Here you will find calculated values of the maximum gap near the Fermi level and maximum atomic spin moment for 11 point defects in crystals that contain oxygen. The calculations were done with B1WC in VASP. Before these calculations, all structures were relaxed with a different method, r2SCAN.

```
crystal    crystal structure                      defect  max. gap near the Fermi level (eV)  max. spin moment of an atom (μB)
MgO                rock salt  Ag-doped, cell of 32 atoms                               3.598                              0.42
LaAlO3                  R-3c                      25% Pb                               2.013                              0.29
SiO2                    Ibam  Ag-doped, cell of 54 atoms                               4.498                              0.18
SnPb3O6                  R-3                    8.33% In                               1.379                              0.09
ZrSiO4              I4_1/amd   W-doped, cell of 48 atoms                               2.912                              1.54
BiVO4               I4_1/amd   W-doped, cell of 36 atoms                               2.915                              0.43
TiZnO3                   R3c  In-doped, cell of 40 atoms                               3.621                              0.14
LiTaO3                   R3c  Zn-doped, cell of 40 atoms                               2.540                              0.71
Sr2SnO4                 Cmce  Bi-doped, cell of 28 atoms                               1.996                              0.19
ZnAg2SiO4                 Pc  As-doped, cell of 32 atoms                               0.892                              0.20
ZrO2                  P2_1/c                      25% Lu                               3.872                              0.32
```

The largest maximum gap near the Fermi level in the table belongs to Ag-doped SiO2, at 4.498 eV. The smallest belongs to As-doped ZnAg2SiO4, at 0.892 eV. Knowing the maximum gap near the Fermi level of a crystal in this set does not tell you much about its maximum atomic spin moment. The maximum gap near the Fermi level hardly separates W-doped ZrSiO4 (2.912 eV) from W-doped BiVO4 (2.915 eV), whereas the maximum atomic spin moment does: 1.54 μB for W-doped ZrSiO4 and 0.43 μB for W-doped BiVO4.